Computed maximum shift of a host atom and outward shift of the neighbours for gallium vacancies in crystals that contain arsenic

The table below lists the maximum shift of a host atom and outward shift of the neighbours of 12 gallium vacancies in crystals that contain arsenic, calculated with PBEsol in the unnamed code.

| crystal | crystal structure | defect | max. shift of a host atom (Å) | mean outward shift of neighbours (Å) |
|---|---|---|---|---|
| Ga2AsP | Pm | Ga vacancy (site 6 of 6), cell of 23 atoms | 0.208 | -0.138 |
| Ga7As3P4 | R3 | Ga vacancy (site 3 of 3), cell of 41 atoms | 0.215 | -0.209 |
| GaIn3As4 | Amm2 | Ga vacancy, cell of 31 atoms | 0.327 | -0.240 |
| Ga7Sb4As3 | Cm | Ga vacancy (site 4 of 7), cell of 27 atoms | 0.397 | -0.354 |
| Ga3SbAs2 | P3m1 | Ga vacancy (site 1 of 6), cell of 47 atoms | 0.420 | -0.219 |
| Ga2InAsP2 | Imm2 | Ga vacancy, cell of 29 atoms | 0.483 | -0.255 |
| GaInAsN | R3m | Ga vacancy, cell of 27 atoms | 0.483 | 0.040 |
| Al3Ga3SbAs5 | P3m1 | Ga vacancy (next to 3 As and 1 Sb), cell of 47 atoms | 0.626 | -0.315 |
| Ga2InSbAs2 | Imm2 | Ga vacancy, −1% biaxial strain in the (001) plane, cell of 29 atoms | 0.651 | -0.335 |
| Ga2In3As5 | R3m | Ga vacancy (site 2 of 2), cell of 39 atoms | 0.835 | -0.306 |
| Ga2In3As3P2 | R3m | Ga vacancy (next to 1 As and 3 P), cell of 29 atoms | 2.066 | -0.561 |
| Ga3In3SbAs5 | P3m1 | Ga vacancy (site 2 of 3), cell of 35 atoms | 2.093 | -0.502 |

For most pairs of crystals, the one with the larger outward shift of the neighbours has the smaller maximum shift of a host atom. The Ga vacancy in GaInAsN and the Ga vacancy in GaIn3As4 run against this tendency. The Ga vacancy in GaInAsN has the larger outward shift of the neighbours of the two (0.040 Å and -0.240 Å), while its maximum shift of a host atom is larger (0.483 Å and 0.327 Å). The largest outward shift of the neighbours in the table belongs to the Ga vacancy in GaInAsN (0.040 Å), the smallest to the Ga vacancy in Ga2In3As3P2 (-0.561 Å).